Crystals of space group Imm2 that contain arsenic: calculated lattice parameter a, formation energy, shear modulus and band gap

In the following table you will find 10 crystals of space group Imm2 that contain arsenic together with their lattice parameter a, formation energy, shear modulus and band gap. All of these numbers were calculated with PBEsol in VASP 6.6.1. Measured band gaps are usually larger than those calculated with PBEsol.

| crystal | a (Å) | formation energy (eV/atom) | shear modulus (GPa) | band gap (eV) |
|---|---|---|---|---|
| In3Sb2As | 4.5210 | −0.1013 | 22.26 | 0.0 |
| Ta2AsP | 3.3503 | −0.8006 | 113.42 | 0.0 |
| Ga3Sb2As | 4.2236 | −0.1646 | 33.55 | 0.0 |
| AlGaInAs3 | 4.1033 | −0.2969 | 35.07 | 0.5 |
| Al2BSbAs2 | 3.8897 | −0.0936 | 47.63 | 0.7 |
| In3SbAsP | 4.3632 | −0.1242 | 24.87 | 0.0 |
| B3Sb2As | 3.5916 | 0.2713 | 96.41 | 0.6 |
| Ga2In3AsP4 | 4.0494 | −0.2476 | 37.01 | 0.5 |
| In3SbAs2 | 4.4114 | −0.1433 | 24.11 | 0.0 |
| Al3Sb2As | 4.2569 | −0.1990 | 31.63 | 1.0 |

The highest shear modulus in the table belongs to Ta2AsP, at 113.42 GPa, and the lowest to In3Sb2As, at 22.26 GPa. If I rank the crystals by lattice parameter a and then by shear modulus, the second list is the first one turned around. Averaged over the 5 crystals that contain indium, the shear modulus is 28.66 GPa, compared with 64.53 GPa for the remaining crystals. Going down a group does not change the shear modulus in one direction here: B3Sb2As 96.41 GPa, Al3Sb2As 31.63 GPa, Ga3Sb2As 33.55 GPa, In3Sb2As 22.26 GPa.